### Distance to the site's neighbours and change in volume per atom of point defects in crystals that contain indium

The following table gives calculated values of distance to the site's neighbours and change in volume per atom for 18 point defects in crystals that contain indium. All values were obtained with SevenNet-0 in SevenNet 0.13.0.

```
crystal     crystal structure                      defect  mean distance to neighbours (Å)  change in volume (%)
AlInO3                   Imma                     8.33% N                             2.08                 1.144
GaInP2                     Cm                      25% Sn                             2.58                 0.265
InAlN2                     Cm                       25% O                             2.15                 1.924
In2AsP                  P-4m2   S-doped, cell of 32 atoms                             2.64                −0.408
InCuSe2                 I-42d  Co-doped, cell of 40 atoms                             2.41                −1.960
Ga3In4As6P                R3m                    8.33% Pb                             2.76                 1.014
InN               zinc blende  Ag-doped, cell of 32 atoms                             2.20                 0.448
InAs              zinc blende  Si-doped, cell of 32 atoms                             2.60                −0.202
Sc2InN3                I4/mmm  Si-doped, cell of 30 atoms                             2.52                 5.960
Al2InAsP2                P3m1                    12.5% Se                             2.60                 1.379
InBPN                     R3m                       25% S                             2.09                 0.384
AlInSbP                 P-4m2   S-doped, cell of 32 atoms                             2.43                −0.403
Al2GaIn4P7                R3m                      25% Zn                             2.42                −3.362
Sc7InN8                  C2/m                     12.5% C                             2.29                 1.547
Al2GaInN4               P-42m  Zn-doped, cell of 32 atoms                             2.08                 0.597
ScInSi2O7                  C2                     14.3% N                             1.69                 1.972
K2NaInP2                 C2/c  Sn-doped, cell of 24 atoms                             2.65                 0.294
In5AsP4                   R3m                       25% S                             2.67                 1.854
```

In these data, knowledge of the distance to the site's neighbours gives little indication of the change in volume per atom. Of the crystals in the table, 5 contain arsenic. Their mean distance to the site's neighbours is 2.65 Å, while that of the remaining crystals is 2.28 Å. At the extremes of the table are Ga3In4As6P with 8.33% Pb, whose distance to the site's neighbours of 2.76 Å is the largest distance to the site's neighbours listed, and ScInSi2O7 with 14.3% N, whose distance to the site's neighbours of 1.69 Å is the smallest distance to the site's neighbours.